### Maximum gap near the Fermi level and maximum atomic spin moment of point defects in crystals that contain chlorine

GPAW 26.7.0 calculations at the HSE06@PBE level were carried out for 7 point defects in crystals that contain chlorine, and the resulting maximum gap near the Fermi level and maximum atomic spin moment are tabulated below. Structural relaxation was carried out in advance with PBEsol.

```
crystal    crystal structure                                                                      defect  max. gap near the Fermi level (eV)  max. spin moment of an atom (μB)
Cs2HfCl6               Fm-3m                                                Hf vacancy, cell of 35 atoms                                2.60                              0.39
CsHClF                  Ima2                                                  Se-doped, cell of 32 atoms                                2.80                              0.34
BaCl2                   Pnma                                                                    6.25% Te                                3.00                              0.32
LiCl                    Immm  Cl interstitial, +1.6% biaxial strain in the (110) plane, cell of 33 atoms                                4.48                              0.21
Sr2H2BrCl               P4mm                                                 H vacancy, cell of 23 atoms                                3.32                              0.04
Ba2BrClF2               P4mm                                                 F vacancy, cell of 23 atoms                                4.63                              0.03
K2BrCl                P4/mmm                                                Br vacancy, cell of 31 atoms                                4.34                              0.01
```

Crystals with a larger maximum atomic spin moment tend to have a smaller maximum gap near the Fermi level. Against this trend, the maximum gap near the Fermi level of the Cl interstitial in LiCl (4.48 eV) is larger than that of the H vacancy in Sr2H2BrCl (3.32 eV), even though the maximum atomic spin moment of the Cl interstitial in LiCl (0.21 μB) is larger than that of the H vacancy in Sr2H2BrCl (0.04 μB).

When the 3 crystals that contain bromine are taken separately, their mean maximum gap near the Fermi level is 4.10 eV, against 3.22 eV for all others. Among the crystals listed, the F vacancy in Ba2BrClF2 has the largest maximum gap near the Fermi level, at 4.63 eV, and the Hf vacancy in Cs2HfCl6 the smallest, at 2.60 eV.